The table lists the lattice parameter b, lattice parameter a and band gap of 11 crystals of space group Immm that contain nitrogen, calculated with LDA in VASP. The mean atomic mass is not a calculated result but follows from the formula.

| crystal | mean atomic mass (u) | b (Å) | a (Å) | band gap (eV) |
|---|---|---|---|---|
| TaNb2N3 | 68 | 4.36 | 3.082 | 0.000 |
| TaNb2CN2 | 68 | 4.38 | 3.103 | 0.000 |
| ZrHf4N5 | 88 | 4.47 | 3.162 | 0.000 |
| ZrMo4N5 | 55 | 4.26 | 2.954 | 0.000 |
| Lu2TaN3O | 84 | 3.94 | 3.826 | 0.000 |
| Sc6InN7 | 34 | 4.46 | 3.162 | 0.218 |
| Sc2AlN3 | 26 | 4.38 | 3.038 | 0.303 |
| Sc3Al2N5 | 26 | 4.35 | 3.023 | 0.343 |
| Sc4InN5 | 36 | 4.47 | 3.172 | 0.453 |
| Sc2GaN3 | 34 | 4.43 | 3.086 | 0.700 |
| AlGa2N3 | 35 | 4.13 | 2.924 | 1.356 |

Averaged over the 3 crystals that contain aluminium, the band gap is 0.667 eV, against 0.171 eV for the remainder. Where the band gap is larger, the mean atomic mass tends to be lower. Compare AlGa2N3 and Sc2AlN3: the band gap is 1.356 eV against 0.303 eV, so larger for AlGa2N3, but the mean atomic mass of AlGa2N3, 35 u, is higher than the 26 u of Sc2AlN3.